# Refractive index, band gap and density of crystals that contain chlorine

The table lists the refractive index, band gap and density of 10 crystals that contain chlorine, calculated with r2SCAN+D4 in the unnamed plane-wave code.

```
crystal           long-wavelength refractive index  band gap (eV)  density (g/cm³)
KCl (rock salt)                               1.50          5.867             2.01
CaCl2 (Pnnm)                                  1.64          6.060             2.22
KClO3 (P2_1/m)                                1.51          5.924             2.45
RbCl (rock salt)                              1.50          5.588             2.81
K4Br3Cl (Im-3m)                               1.64          5.014             2.99
CsCl (rock salt)                              1.53          5.516             3.29
Rb4Br3Cl (Im-3m)                              1.64          5.040             3.81
Cs4Br3Cl (Im-3m)                              1.69          5.369             4.32
AcCl3 (P6_3/m)                                1.81          5.610             4.84
AgCl (rock salt)                              2.14          1.476             5.68
```

On the whole, entries whose refractive index is higher also show a higher density. CaCl2 runs against this trend: its refractive index is higher than that of RbCl (1.64 against 1.50), yet its density, at 2.22 g/cm³, is lower than the 2.81 g/cm³ of RbCl.